**Elastic constant C33, Debye temperature and mean nearest-neighbour distance in a set of crystals of space group I4mm**

The table below lists the elastic constant C33, Debye temperature and mean nearest-neighbour distance of 17 crystals of space group I4mm, all calculated with PET-OMAD-S in UPET.

```
crystal      C33 (GPa)  elastic Debye temperature (K)  mean nearest-neighbour distance (Å)
HfTaWC3          630.6                          462.9                               2.1931
Hf2TiNb2N5       531.1                          572.6                               2.1608
Zr3Hf3RuN7       520.9                          541.0                               2.1889
ZrTiVN3          484.6                          708.0                               2.0519
ZrHfAlN3         465.4                          647.9                               2.1086
MoSiGe           412.1                          582.4                               2.6177
Pd2Pt2SiGe3      312.1                          258.6                               2.4974
YScInN3          266.0                          575.2                               2.2571
CuAgRu           203.0                          321.3                               2.6091
Pt6BiSb          192.3                          199.4                               2.7780
CuAgAu           157.9                          231.0                               2.6719
AlCu2Ag2         126.5                          258.3                               2.5697
SrGa3Pt          123.9                          229.9                               2.6446
BaGa3Pt          113.9                          213.6                               2.6981
SrAuGe3           97.8                          208.5                               2.7218
SrMg2InGe         81.3                          282.4                               2.8680
AlIn6As2P5        73.7                          266.4                               2.6115
```

The mean nearest-neighbour distance spans from 2.0519 Å for ZrTiVN3 to 2.8680 Å for SrMg2InGe. As a rule of thumb for this table, the elastic constant C33 is lower in crystals whose mean nearest-neighbour distance is larger. Pt6BiSb and AlIn6As2P5 go against this. Although Pt6BiSb has the larger mean nearest-neighbour distance of the two, 2.7780 Å against 2.6115 Å, its elastic constant C33 is higher, 192.3 GPa against 73.7 GPa. MoSiGe and AlIn6As2P5 have nearly the same mean nearest-neighbour distance (2.6177 Å and 2.6115 Å) but clearly different elastic constants C33: 412.1 GPa and 73.7 GPa.